## Calculated transverse speed of sound, formation energy and Poisson's ratio for crystals of space group I4/mmm that contain tellurium

The transverse speed of sound, formation energy and Poisson's ratio given below were computed for 7 crystals of space group I4/mmm that contain tellurium at the PBEsol level, with the unnamed plane-wave code used for all runs.

```
crystal,transverse speed of sound (km/s),formation energy (eV/atom),Poisson's ratio
Ba2CuTeO6,2.330,-1.8492,0.3271
ThGeTe,2.296,-1.0274,0.2613
Sn5Te4Se,2.096,-0.3114,0.2524
La4InTe3,2.028,-1.3230,0.2945
Pb8Te4Se3S,1.835,-0.4133,0.2613
Pb3Te2S,1.828,-0.3880,0.2603
Cd5Te4Se,1.793,-0.2913,0.3202
```

In terms of transverse speed of sound, Ba2CuTeO6 comes out on top with 2.330 km/s, and Cd5Te4Se at the bottom with 1.793 km/s. A higher transverse speed of sound mostly goes together with a lower formation energy in this table.

An exception is found for Sn5Te4Se and Pb8Te4Se3S: Sn5Te4Se has the higher transverse speed of sound of the two (2.096 km/s against 1.835 km/s), yet its formation energy is higher (-0.3114 eV/atom against -0.4133 eV/atom). Of the crystals listed, 3 contain selenium. Their mean transverse speed of sound is 1.908 km/s, against 2.120 km/s for the remainder.